### A table of crystals of the CsCl type and their density, mean nearest-neighbour distance and maximum zone-centre phonon frequency without LO shift

We calculated the density, mean nearest-neighbour distance and maximum zone-centre phonon frequency without LO shift for 9 crystals of the CsCl type with EAM in LAMMPS, and the results are listed below. You do not need a calculation for the mean atomic mass: it comes straight from the formula.

```
crystal,density (g/cm³),mean atomic mass (u),mean nearest-neighbour distance (Å),"max. phonon at Γ, no LO shift (cm⁻¹)"
ZrTi,5.73,70,2.9692,228.35
MgAg,5.58,66,2.9453,236.23
TaPt,17.76,188,2.8371,127.32
AuW,18.64,190,2.8033,139.93
AlCu,5.37,45,2.6294,240.25
CoW,14.65,121,2.6146,239.50
NiPd,10.28,83,2.5875,217.56
NiPt,17.11,127,2.5198,219.05
NiCu,8.38,61,2.5055,235.99
```

The density does not follow the mean nearest-neighbour distance in any clear way for these crystals. Of all the crystals in the table, ZrTi has the largest mean nearest-neighbour distance, 2.9692 Å, and NiCu has the smallest, 2.5055 Å. AlCu and CoW are close in mean nearest-neighbour distance, 2.6294 Å against 2.6146 Å, yet they differ clearly in density, 5.37 g/cm³ against 14.65 g/cm³.